## Crystals of the CsCl type that contain cadmium: formation energy, density and lattice parameter a

We calculated formation energy, density and lattice parameter a for 6 crystals of the CsCl type that contain cadmium with PET-MAD-S 1.6, running UPET. The values follow. Mean atomic mass needs no calculation and is derived from the formula.

| crystal | formation energy (eV/atom) | mean atomic mass (u) | density (g/cm³) | a (Å) |
|---|---|---|---|---|
| AlCd | 0.262 | 69.7 | 5.895 | 3.399 |
| ScCd | −0.331 | 78.7 | 5.929 | 3.532 |
| CdCu | 0.048 | 88.0 | 9.303 | 3.155 |
| CdAg | −0.068 | 110.1 | 9.746 | 3.348 |
| LaCd | −0.371 | 125.7 | 6.935 | 3.919 |
| CdAu | −0.203 | 154.7 | 13.639 | 3.352 |

Broadly, lattice parameter a falls as formation energy rises. An exception is AlCd. Its formation energy, 0.262 eV/atom, is higher than that of CdAg, −0.068 eV/atom, but its lattice parameter a, 3.399 Å, is larger than the 3.348 Å of CdAg. Lattice parameter a ranges from 3.155 Å for CdCu to 3.919 Å for LaCd. The lattice parameter a rises at every step of CdCu 3.155 Å, CdAg 3.348 Å, CdAu 3.352 Å, where a single element is replaced by the next one down its group.